## Calculated shear modulus, elastic constant C11 and static permittivity for a set of crystals of space group P4/mmm

Calculations with Quantum ESPRESSO 7.5 at the PBE level supply the shear modulus, elastic constant C11 and static permittivity of the 9 crystals of space group P4/mmm assembled in the table.

| crystal | shear modulus (GPa) | C11 (GPa) | static relative permittivity |
|---|---|---|---|
| GaAlN2 | 172.3 | 517 | 34.4 |
| Mg3ZnO4 | 101.0 | 303 | 14.3 |
| K2IBr | 5.1 | 35 | 12.3 |
| CsRbH2 | 7.5 | 20 | 12.1 |
| Rb2IBr | 5.7 | 29 | 10.2 |
| RbKH2 | 9.4 | 25 | 9.6 |
| SrCaF4 | 33.3 | 113 | 8.7 |
| BaSrF4 | 26.8 | 92 | 8.6 |
| YHF2 | 25.0 | 200 | 7.0 |

The elastic constants C11 do not follow the static permittivities in any recognisable way across these crystals. Those 3 crystals in the table that contain fluorine show a mean static permittivity of 8.1, the rest one of 15.5.